### Table of crystals of space group Imma that contain copper with lattice parameter a, density and lattice parameter b

The following table holds calculated lattice parameter a, density and lattice parameter b for 9 crystals of space group Imma that contain copper. SevenNet 0.13.0 was used with SevenNet-0 for all of them.

```
crystal    a (Å)  density (g/cm³)  b (Å)
TiCrCuS4  6.9855            3.919   7.14
CoCu2S4   6.7305            4.646   6.79
InCuSnO4  6.1227            6.429   6.46
AlCuSnO4  5.8836            5.708   5.91
SrCuPt    5.4243            9.813   5.57
MgZnCu    5.0801            5.525   5.06
LiCuAu    4.9178            8.875   5.53
LiCuAg    4.8995            5.845   5.69
LiCuPd    4.8625            6.329   5.45
```

The lattice parameter b and the lattice parameter a tend to rise together. There may be exceptions. Compare LiCuAg with MgZnCu. LiCuAg has a lattice parameter b of 5.69 Å, MgZnCu one of 5.06 Å. Still, LiCuAg has a smaller lattice parameter a, with 4.8995 Å against 5.0801 Å. Averaged over the 3 crystals that contain lithium, the lattice parameter a is 4.8933 Å. Averaged over the others, it is 6.0378 Å. TiCrCuS4 has the largest lattice parameter a, with 6.9855 Å. LiCuPd has the smallest, with 4.8625 Å.